**Computed net spin moment per atom and density of states near the Fermi level for films that contain manganese**

For 9 films that contain manganese, the net spin moment per atom and density of states near the Fermi level were calculated with RPBE using SIESTA. The results are tabulated below. The geometries came from an earlier relaxation with PBEsol.

```json
[
  {"crystal": "Mn2Fe3(001)", "crystal structure": "Fmmm", "film": "9.9 Å", "net moment per atom (μB)": 1.75, "DOS within 0.2 eV of the Fermi level (states/eV per atom)": 1.34},
  {"crystal": "Mn3Sn(0001)", "crystal structure": "P6_3/mmc", "film": "4.2 Å", "net moment per atom (μB)": 2.27, "DOS within 0.2 eV of the Fermi level (states/eV per atom)": 1.19},
  {"crystal": "Mn2Fe2Co(100)", "crystal structure": "C2/m", "film": "11.5 Å", "net moment per atom (μB)": 2.13, "DOS within 0.2 eV of the Fermi level (states/eV per atom)": 1.14},
  {"crystal": "Mn2FeSn(100)", "crystal structure": "Ama2", "film": "6.3 Å", "net moment per atom (μB)": 2.18, "DOS within 0.2 eV of the Fermi level (states/eV per atom)": 0.93},
  {"crystal": "Mn2Sb(100)", "crystal structure": "P4/nmm", "film": "3.9 Å", "net moment per atom (μB)": 2.35, "DOS within 0.2 eV of the Fermi level (states/eV per atom)": 0.91},
  {"crystal": "Mn2CdSi(110)", "crystal structure": "P4/mmm", "film": "3.9 Å", "net moment per atom (μB)": 1.63, "DOS within 0.2 eV of the Fermi level (states/eV per atom)": 0.72},
  {"crystal": "MnInNi2(110)", "crystal structure": "Heusler", "film": "6.3 Å", "net moment per atom (μB)": 1.09, "DOS within 0.2 eV of the Fermi level (states/eV per atom)": 0.65},
  {"crystal": "MnFePdSi(110)", "crystal structure": "F-43m", "film": "8.2 Å", "net moment per atom (μB)": 1.24, "DOS within 0.2 eV of the Fermi level (states/eV per atom)": 0.64},
  {"crystal": "MnNi2Sn(110)", "crystal structure": "Heusler", "film": "8.4 Å", "net moment per atom (μB)": 1.09, "DOS within 0.2 eV of the Fermi level (states/eV per atom)": 0.61}
]
```

Crystals with a larger net spin moment per atom mostly had a higher density of states near the Fermi level as well. Mn2Sb(100) (net spin moment per atom 2.35 μB, density of states near the Fermi level 0.91 states/eV per atom) and Mn2Fe3(001) (net spin moment per atom 1.75 μB, density of states near the Fermi level 1.34 states/eV per atom) did not fit: the crystal with the larger net spin moment per atom had the lower density of states near the Fermi level.